Using CP2K 2026.2 with LDA, the electron affinity, minimum direct gap and ionisation energy were calculated for 16 films that contain magnesium, and the results are collected below. Prior to these calculations, all structures were relaxed using PBEsol.

| crystal | crystal structure | film | electron affinity (eV) | minimum direct gap (eV) | ionisation energy (eV) |
|---|---|---|---|---|---|
| CaMgO4(001) | P2_1/c | 5.2 Å | 1.8 | 3.2 | 4.9 |
| MgO(10-10) | P6_3/mmc | 18.1 Å | 2.5 | 3.1 | 5.6 |
| Mg2ZnO3(010) | Immm | 8.5 Å | 2.9 | 2.4 | 5.3 |
| MgSiN2(010) | Pna2_1 | 6.5 Å | 3.2 | 3.0 | 5.8 |
| MgSiO3(100) | C2/m | 6.2 Å | 3.3 | 5.0 | 8.2 |
| Mg4AlSb(11-20) | R-3m | 4.7 Å | 3.5 | 0.6 | 3.9 |
| MgCdSeS(11-20) | R3m | 4.2 Å | 3.8 | 2.6 | 6.4 |
| MgZn2O3(110) | – | 9 Å, Mg at the surface | 3.8 | 0.7 | 4.5 |
| MgZnSe2(11-20) | R3m | 8.2 Å | 3.9 | 2.2 | 6.0 |
| MgZnO2(11-20) | P3m1 | 9.8 Å | 4.1 | 2.0 | 6.0 |
| MgZn3O4(11-20) | R3m | 4.8 Å | 4.3 | 1.8 | 6.1 |
| MgGeN2(11-20) | R3m | 9.6 Å | 4.4 | 0.7 | 5.1 |
| MgSiP2(110) | I-42d | 12.2 Å | 4.5 | 1.2 | 5.7 |
| MgGeO3(100) | C2/m | 16.0 Å | 4.9 | 1.8 | 6.7 |
| Mg2SiSnN4(100) | I-4 | 11.8 Å | 5.4 | 0.2 | 5.6 |
| MgPbO3(11-20) | R3c | 10.8 Å | 6.5 | 0.7 | 7.2 |

The table shows minimum direct gap and electron affinity moving in opposite directions: where the minimum direct gap is larger, the electron affinity is mostly smaller. The tendency does not hold for MgGeO3(100) and Mg4AlSb(11-20). Although MgGeO3(100) has a larger minimum direct gap (1.8 eV, against 0.6 eV for Mg4AlSb(11-20)), its electron affinity of 4.9 eV is larger than the 3.5 eV of Mg4AlSb(11-20). The minimum direct gap ranges from 0.2 eV for Mg2SiSnN4(100) to 5.0 eV for MgSiO3(100).